Results for crystals with the cubic perovskite structure: lattice parameter a, elastic constant C11 and formation energy

For 7 crystals with the cubic perovskite structure we calculated the lattice parameter a, elastic constant C11 and formation energy with optB88-vdW in SIESTA, and the results are in the table below.

| crystal | a (Å) | C11 (GPa) | formation energy (eV/atom) |
|---|---|---|---|
| CaTaO3 | 4.0099 | 412 | -3.2534 |
| SrTaO3 | 4.0506 | 391 | -3.3813 |
| YAlO3 | 3.7183 | 382 | -3.6025 |
| LaGaO3 | 3.9213 | 318 | -2.9296 |
| GaBiO3 | 3.9139 | 290 | -1.5483 |
| KHgCl3 | 5.3258 | 63 | -1.4461 |
| KPbCl3 | 5.6709 | 61 | -1.6851 |

There is a rough trend that the elastic constant C11 is lower where the formation energy is higher. CaTaO3 and YAlO3 do not follow this. The formation energy of CaTaO3 is higher (-3.2534 eV/atom versus -3.6025 eV/atom), but its elastic constant C11 of 412 GPa is higher than the 382 GPa of YAlO3. The highest elastic constant C11 in the table belongs to CaTaO3 (412 GPa), the lowest elastic constant C11 to KPbCl3 (61 GPa).